## Results for crystals of three elements: band gap, density of states near the Fermi level and volume per atom

For 8 crystals of three elements, the band gap, density of states near the Fermi level and volume per atom were calculated with mBEEF, using VASP, and are collected in the table.

| crystal | structure | band gap (eV) | DOS within 0.2 eV of the Fermi level (states/eV per atom) | volume per atom (Å³) |
|---|---|---|---|---|
| HfTi5Ga4 | P4/m | 0.00 | 1.053 | 16.7 |
| Ti3WC4 | I4/mmm | 0.00 | 0.279 | 10.0 |
| TiNi4Ge3 | Im-3m | 0.00 | 0.711 | 12.3 |
| AlNi4Ge3 | Im-3m | 0.00 | 0.369 | 12.0 |
| Al3NiAg2 | P4/mmm | 0.00 | 0.194 | 14.4 |
| Al3NiRu2 | P4/mmm | 0.00 | 0.486 | 12.7 |
| TiNbMo2 | F-43m | 0.00 | 1.033 | 15.9 |
| Nb6AlIn | Pm-3 | 0.00 | 1.267 | 17.6 |

Where the density of states near the Fermi level is higher, the volume per atom is usually larger too. Not all crystals follow this pattern. For TiNi4Ge3, the density of states near the Fermi level is 0.711 states/eV per atom and thus higher than the 0.194 states/eV per atom of Al3NiAg2, while the volume per atom of TiNi4Ge3 (12.3 Å³) is smaller than that of Al3NiAg2 (14.4 Å³). The volume per atom ranges from 10.0 Å³ for Ti3WC4 to 17.6 Å³ for Nb6AlIn.